## Formation energy and maximum atomic spin moment for a set of crystals that contain silver

The table below lists the formation energy and maximum atomic spin moment of 7 crystals that contain silver, calculated with PBE in GPAW. Unlike the other columns, the mean atomic mass was not calculated but taken from the formula.

| crystal | structure | mean atomic mass (u) | formation energy (eV/atom) | max. spin moment of an atom (μB) |
|---|---|---|---|---|
| FeAg3 | Cu3Au type | 94.86 | 0.3639 | 2.93 |
| Fe2Co3Ag3 | Pmmm | 76.51 | 0.3453 | 2.91 |
| Cr4AlAgS8 | F-43m | 42.81 | -0.7478 | 2.74 |
| ZrCrAgS4 | P2/m | 54.19 | -0.9363 | 2.66 |
| K2FeAgH6 | P4/mmm | 24.80 | 0.0277 | 2.16 |
| Ag3Mo | Fm-3m | 104.89 | 0.6622 | 0.74 |
| AgRu | R-3m | 104.47 | 0.5523 | 0.69 |

There is a general tendency for the formation energy and the mean atomic mass to rise together, though not in every case. Compare K2FeAgH6 and ZrCrAgS4: the formation energy is higher for K2FeAgH6 (0.0277 eV/atom, against -0.9363 eV/atom), but the mean atomic mass is lower (24.80 u, against 54.19 u). Of all the crystals here, Ag3Mo has the highest formation energy (0.6622 eV/atom), while ZrCrAgS4 has the lowest (-0.9363 eV/atom).

One limitation is that calculations of this kind can't tell whether all these crystals can be made. Some of them have only been described on paper.